## Crystals of space group P-6m2: calculated density of states near the Fermi level and volume per atom

Using VASP 6.6.1, we computed the density of states near the Fermi level and volume per atom of 8 crystals of space group P-6m2 at the PBEsol level. The results are listed in the table. Unlike the other columns, the mean atomic mass does not result from the calculations and is obtained from the formula alone.

| crystal | DOS within 0.2 eV of the Fermi level (states/eV per atom) | mean atomic mass (u) | volume per atom (Å³) |
|---|---|---|---|
| Al6CoPt | 0.36 | 51.99 | 14.776 |
| AlAgAu4 | 0.28 | 153.79 | 16.682 |
| Cu7Ir | 0.44 | 79.63 | 13.000 |
| Ti2P4Te | 0.52 | 49.60 | 23.870 |
| LiZn7 | 0.20 | 58.07 | 13.957 |
| In2Ag3Au | 0.23 | 125.04 | 18.503 |
| CuAuSn2 | 0.34 | 124.48 | 20.330 |
| Ni2SbAs | 0.51 | 78.52 | 15.396 |

Among the crystals considered, Ti2P4Te has the largest volume per atom (23.870 Å³), whereas Cu7Ir has the smallest volume per atom (13.000 Å³). The density of states near the Fermi level does not follow the volume per atom in any clear way across the table.